Calculated density, elastic constant C11, volume per atom and shear modulus for crystals that contain tin

This page collects calculated density, elastic constant C11, volume per atom and shear modulus for 14 crystals that contain tin. The calculations used PBEsol in VASP 6.6.1.

```
crystal            density (g/cm³)  C11 (GPa)  volume per atom (Å³)  shear modulus (GPa)
Be2SiSnSb4 (I-4)              5.22       90.8                 25.94                   35
AuSn (P4/mmm)                12.40       96.3                 21.14                    6
SnPb2S3 (I4/mmm)              6.96      101.2                 25.01                   33
AgPdSn2 (P-3m1)               8.93      111.7                 20.99                   24
Cu3Ag3Sn2 (P-6m2)             9.66      145.9                 16.15                   35
SnP (rock salt)               5.92      185.4                 20.98                   46
AuPd2Sn (P4/mmm)             13.34      207.5                 16.45                   38
V2Sn (I4/mmm)                 7.94      246.7                 15.38                   82
Ba2SnPbO6 (Fm-3m)             7.78      253.9                 14.86                   79
ZnSnN2 (R3m)                  6.51      254.3                 13.53                   60
GeSn5N8 (F-43m)               7.29      284.2                 12.66                  107
HfSn2O6 (I4/mmm)              8.70      331.4                 10.85                   69
ZrFe2Sn (Heusler)             9.15      334.9                 14.59                  107
Cr3Sn (Pm-3n)                 8.61      366.3                 13.24                   97
```

On the whole, the elastic constant C11 is higher in crystals whose shear modulus is higher. Be2SiSnSb4 and AgPdSn2 go against this tendency. Be2SiSnSb4 has the higher shear modulus (35 GPa against 24 GPa), but its elastic constant C11 is lower (90.8 GPa against 111.7 GPa).